### A table of formation energy and mean nearest-neighbour distance for crystals that contain molybdenum

Below you will find 16 crystals that contain molybdenum, together with their formation energy and mean nearest-neighbour distance. These numbers were calculated using UPET 0.3.1 and PET-OMat-S. Only the mean atomic mass column was not calculated in this way: it is taken from the formula.

```
crystal            mean atomic mass (u)  formation energy (eV/atom)  mean nearest-neighbour distance (Å)
Al12Mo (Im-3)                      32.3                       -0.13                               2.7307
VMoSi3Ge (Amm2)                    50.6                       -0.34                               2.6100
CoMo2S4 (C2/m)                     54.2                       -0.62                               2.3466
AlMo (Cmme)                        61.5                       -0.01                               2.6815
HfMo2N3 (P-6m2)                    68.7                       -0.74                               2.2088
Ta3VMoC5 (R3m)                     75.0                       -0.44                               2.1857
CoMo (CsCl type)                   77.4                        0.28                               2.5952
NbW4MoC6 (P-6m2)                   83.0                       -0.19                               2.2041
NbNiMo2 (Heusler)                  85.9                        0.22                               2.7034
NbMo (P2/m)                        94.4                       -0.05                               2.7227
InMo7 (Im-3m)                      98.3                        0.22                               2.7661
ReMoTe2S2 (Imm2)                  100.2                       -0.54                               2.5074
OsMo3 (Pm-3n)                     119.5                       -0.02                               2.5669
WMo (CsCl type)                   139.9                       -0.01                               2.7481
Ta2CdMo (Heusler)                 142.6                        0.30                               2.8588
W4Mo (C2/m)                       166.3                       -0.01                               2.7522
```

As a rule, crystals with a larger mean nearest-neighbour distance also have a higher formation energy, though there are exceptions. Compared with CoMo, Al12Mo has the larger mean nearest-neighbour distance (2.7307 Å against 2.5952 Å), yet its formation energy of -0.13 eV/atom is lower than the 0.28 eV/atom of CoMo. Of the crystals in the table, Ta2CdMo has the highest formation energy, at 0.30 eV/atom, and HfMo2N3 has the lowest, at -0.74 eV/atom.

It is worth remembering that not all of these crystals need to be makeable, and calculations of this kind cannot tell us which are. Some exist only on paper.